# Table of minimum direct gap and effective electron mass for crystals that contain lutetium

The minimum direct gap and effective electron mass shown here for 11 crystals that contain lutetium come from r2SCAN calculations run in GPAW. The structures used here come from an earlier relaxation with PBEsol. Unlike the other columns, the mean atomic mass is simply worked out from each formula. These calculations don't settle whether all of the crystals can be made, and some have so far appeared only on paper.

```json
[
  {"crystal": "NaLuC4 (Cm)", "mean atomic mass (u)": 41, "minimum direct gap (eV)": 3.3, "electron mass (mₑ)": 0.819},
  {"crystal": "KLuHf2Se6 (Amm2)", "mean atomic mass (u)": 104, "minimum direct gap (eV)": 1.2, "electron mass (mₑ)": 0.620},
  {"crystal": "NaLuS2 (R-3m)", "mean atomic mass (u)": 66, "minimum direct gap (eV)": 3.6, "electron mass (mₑ)": 0.500},
  {"crystal": "LuBO3 (R-3c)", "mean atomic mass (u)": 47, "minimum direct gap (eV)": 6.1, "electron mass (mₑ)": 0.466},
  {"crystal": "Lu2AlGaO6 (R3)", "mean atomic mass (u)": 54, "minimum direct gap (eV)": 4.2, "electron mass (mₑ)": 0.414},
  {"crystal": "LuAlO3 (P6_3/mmc)", "mean atomic mass (u)": 50, "minimum direct gap (eV)": 4.6, "electron mass (mₑ)": 0.385},
  {"crystal": "LuAl2GaO6 (R3)", "mean atomic mass (u)": 39, "minimum direct gap (eV)": 4.8, "electron mass (mₑ)": 0.384},
  {"crystal": "Lu2AlGaS5O (Cm)", "mean atomic mass (u)": 62, "minimum direct gap (eV)": 1.4, "electron mass (mₑ)": 0.370},
  {"crystal": "LuGa2BiO6 (P4/mmm)", "mean atomic mass (u)": 62, "minimum direct gap (eV)": 2.8, "electron mass (mₑ)": 0.359},
  {"crystal": "LuAlGa2O6 (R3)", "mean atomic mass (u)": 44, "minimum direct gap (eV)": 4.0, "electron mass (mₑ)": 0.344},
  {"crystal": "LuGa3O6 (Cm)", "mean atomic mass (u)": 48, "minimum direct gap (eV)": 2.9, "electron mass (mₑ)": 0.290}
]
```

NaLuC4 comes out on top for effective electron mass with 0.819 mₑ, while LuGa3O6 sits at the bottom with 0.290 mₑ. In this table, the mean atomic mass and the effective electron mass don't seem to be related in any clear way. The mean effective electron mass is 0.377 mₑ across the 8 crystals that contain oxygen, compared with 0.646 mₑ across the others.